**Crystals that contain sulfur: band gap, volume per atom, bulk modulus and Debye temperature**

The following values of the band gap, volume per atom, bulk modulus and Debye temperature refer to 19 crystals that contain sulfur and were obtained from r2SCAN calculations performed with VASP.

| crystal | band gap (eV) | volume per atom (Å³) | bulk modulus (GPa) | elastic Debye temperature (K) |
|---|---|---|---|---|
| BeS (zinc blende) | 3.6 | 14.5 | 95.90 | 730.8 |
| Mg4Se3S (P-43m) | 3.4 | 25.2 | 52.92 | 283.8 |
| K3SF (Pm-3m) | 3.1 | 25.3 | 28.10 | 307.0 |
| Mg4TeS3 (Cm) | 2.5 | 25.0 | 52.39 | 299.9 |
| Ba5Se4S (Immm) | 2.4 | 36.0 | 39.86 | 221.9 |
| IrSbS (P2_13) | 1.7 | 18.7 | 152.38 | 383.1 |
| Cd4SeS3 (Amm2) | 1.3 | 26.3 | 58.51 | 206.8 |
| Cd2TeS (Pmn2_1) | 0.8 | 29.9 | 48.79 | 184.6 |
| Sr3SiS (Imma) | 0.8 | 34.3 | 33.95 | 222.6 |
| BeAg2SnS4 (I-42m) | 0.8 | 21.1 | 66.78 | 264.4 |
| Ag2HgSiTe3S (Cm) | 0.6 | 29.4 | 31.59 | 154.0 |
| Ge3TeSeS (P3m1) | 0.6 | 24.1 | 34.28 | 236.5 |
| GaAgHg2SeS3 (Cm) | 0.4 | 24.6 | 58.13 | 185.0 |
| Cd4TeS3 (P3m1) | 0.3 | 27.7 | 54.52 | 197.6 |
| Hg2SeS (P3m1) | 0.0 | 27.9 | 53.29 | 149.2 |
| ZrSiS (P4/nmm) | 0.0 | 17.1 | 133.22 | 560.8 |
| CdHg2Te2S (P3m1) | 0.0 | 32.2 | 43.71 | 146.1 |
| BeCu3S4 (P-43m) | 0.0 | 16.5 | 92.02 | 372.6 |
| TiS2 (Fd-3m) | 0.0 | 19.7 | 53.66 | 401.8 |

- The Debye temperature and the volume per atom tend to move in opposite directions: where the Debye temperature is higher, the volume per atom is mostly smaller.
- An exception is Ba5Se4S compared with Hg2SeS: its Debye temperature is higher, 221.9 K against 149.2 K, yet its volume per atom, 36.0 Å³, is larger than the 27.9 Å³ of Hg2SeS.
- Averaged over the 3 crystals that contain beryllium, the Debye temperature is 455.9 K. For the others it is 258.8 K.
- The highest Debye temperature in the table belongs to BeS (730.8 K), the lowest to CdHg2Te2S (146.1 K).

It should be kept in mind that calculations of this type say nothing about whether all of these crystals can be made. Some exist only on paper.